Calculations with r2SCAN in the unnamed plane-wave code were carried out for 11 crystals of space group P-43m. The table lists the resulting mean nearest-neighbour distance, longitudinal speed of sound, Young's modulus and Poisson's ratio.

```
crystal,mean nearest-neighbour distance (Å),longitudinal speed of sound (km/s),Young's modulus (GPa),Poisson's ratio
Hg4TeS3,2.6176,3.0,34.49,0.39
ZnCd3O4,2.0609,4.7,57.43,0.42
In4Sb3P,2.6974,3.8,60.79,0.29
La4Pt4BiSb3,2.9547,3.6,80.28,0.35
Ge3As4,2.4722,4.4,88.01,0.24
Ge5Sn3,2.5593,4.5,94.47,0.23
Sc4Au4Ge3Sn,2.7103,4.4,123.44,0.31
YSc3Pt4Bi4,2.8147,3.9,123.76,0.31
Li4Zn4AsP3,2.4845,5.9,128.68,0.18
Si3Ge4Sn,2.4459,5.7,131.22,0.21
Ge7C,2.2316,5.5,146.85,0.21
```

The Poisson's ratio ranged from 0.18 for Li4Zn4AsP3 to 0.42 for ZnCd3O4. Crystals with a higher Poisson's ratio generally had a lower Young's modulus. The trend did not hold for YSc3Pt4Bi4 compared with Ge3As4. Although YSc3Pt4Bi4 had the higher Poisson's ratio (0.31 versus 0.24), its Young's modulus (123.76 GPa) was higher than that of Ge3As4 (88.01 GPa). The 5 crystals that contain germanium had a mean Poisson's ratio of 0.24, the others one of 0.32.